We calculated the mean nearest-neighbour distance, density and Debye temperature of 15 crystals that contain antimony with PET-OMat-S+D3(BJ), using UPET 0.3.1. The table collects the results.

```
crystal          structure  mean nearest-neighbour distance (Å)  density (g/cm³)  elastic Debye temperature (K)
Cs5Sr2Sb3           I4/mmm                                 3.70            4.189                            130
CsHgSb            P6_3/mmc                                 3.23            6.261                            138
Ga5InSb6              P3m1                                 2.67            5.534                            227
GaAlSb2                R3m                                 2.66            4.872                            264
TaRuSb        half-Heusler                                 2.66           11.632                            282
AlIn3Sb3As             R3m                                 2.64            5.305                            213
GaIn4Sb3As2             Cm                                 2.64            5.581                            212
Na3SbS3                R3c                                 2.62            3.135                            281
AlGaInSb2As             Pm                                 2.59            5.100                            245
AlGaSbAs                Pm                                 2.51            4.706                            292
Al5Ga3Sb3As5            Cm                                 2.50            4.483                            314
Al3SbAs2              C222                                 2.50            3.937                            338
Ga5SbAsP3               P1                                 2.40            4.777                            354
Ga3BSbAs3               Cm                                 2.31            5.402                            313
CrSbO4                Cmcm                                 1.92            5.265                            387
```

- The Debye temperature ranges from 130 K for Cs5Sr2Sb3 up to 387 K for CrSbO4.
- Crystals with a higher Debye temperature mostly have a smaller mean nearest-neighbour distance.
- AlGaInSb2As and TaRuSb are one counterexample. The Debye temperature of TaRuSb (282 K) is higher than that of AlGaInSb2As (245 K), but the mean nearest-neighbour distance of TaRuSb (2.66 Å) is larger than that of AlGaInSb2As (2.59 Å).
- Another pair that does not fit is Ga5InSb6 and GaIn4Sb3As2. With 227 K against 212 K, Ga5InSb6 has the higher Debye temperature. Its mean nearest-neighbour distance, however, is larger: 2.67 Å for Ga5InSb6 against 2.64 Å for GaIn4Sb3As2.